Calculation setup: LDA, code PySCF. The table gives band gaps for 6 crystals of space group Pmn2_1. The input structures are PBE-relaxed. Mean atomic mass is fixed by composition and is listed for reference, not as a result. Expect the LDA band gaps to be smaller than experiment, as is usual for this method.

<table>
<tr><th>crystal</th><th>mean atomic mass (u)</th><th>band gap (eV)</th></tr>
<tr><td>PdPtSi2</td><td>89.4</td><td>0.0</td></tr>
<tr><td>In2AsP</td><td>83.9</td><td>0.0</td></tr>
<tr><td>Sn2SeS</td><td>87.1</td><td>0.6</td></tr>
<tr><td>In2SeS</td><td>85.2</td><td>1.1</td></tr>
<tr><td>Al2SeS</td><td>41.2</td><td>1.6</td></tr>
<tr><td>LiAgCl2</td><td>46.4</td><td>2.0</td></tr>
</table>

Sorting by mean atomic mass roughly reverses the order by band gap, with a higher mean atomic mass usually meaning a smaller band gap. The tendency breaks for Sn2SeS and In2AsP. Although the mean atomic mass of Sn2SeS (87.1 u) is higher than that of In2AsP (83.9 u), the band gap of Sn2SeS (0.6 eV) is larger than that of In2AsP (0.0 eV). In2AsP and In2SeS have nearly the same mean atomic mass (83.9 u and 85.2 u) but clearly different band gap (0.0 eV and 1.1 eV).